This section treats 7 films with (010) faces. The table gives their minimum direct gap and ionisation energy, each computed with PBEsol+D3(BJ) in GPAW 26.7.0. All structures enter these calculations after a prior relaxation with r2SCAN.

| crystal | crystal structure | film | minimum direct gap (eV) | ionisation energy (eV) |
|---|---|---|---|---|
| Al3GaIn2As3P3(010) | Cm | 18.2 Å | 1.279 | 5.25 |
| AlGa2As2P(010) | Cm | 7.9 Å | 1.341 | 5.27 |
| AlIn2P3(010) | Cc | 10.5 Å | 1.438 | 5.34 |
| Cd3Te2Se(010) | Imm2 | 6.7 Å | 1.532 | 5.45 |
| NaNO2(010) | Imm2 | 13.5 Å | 1.955 | 6.25 |
| LiInSe2(010) | Pna2_1 | 4.2 Å | 2.295 | 6.17 |
| CsBaI3(010) | Pnma | 10.5 Å | 3.575 | 5.82 |

As a rule, though not without exception, the crystals with the larger minimum direct gap also show the higher ionisation energy. One exception concerns CsBaI3(010) and NaNO2(010): CsBaI3(010) has the larger minimum direct gap, 3.575 eV compared with 1.955 eV, but its ionisation energy, 5.82 eV, is lower than the 6.25 eV of NaNO2(010). For the minimum direct gap, CsBaI3(010) marks the upper end of the table at 3.575 eV, and Al3GaIn2As3P3(010) marks the lower end at 1.279 eV.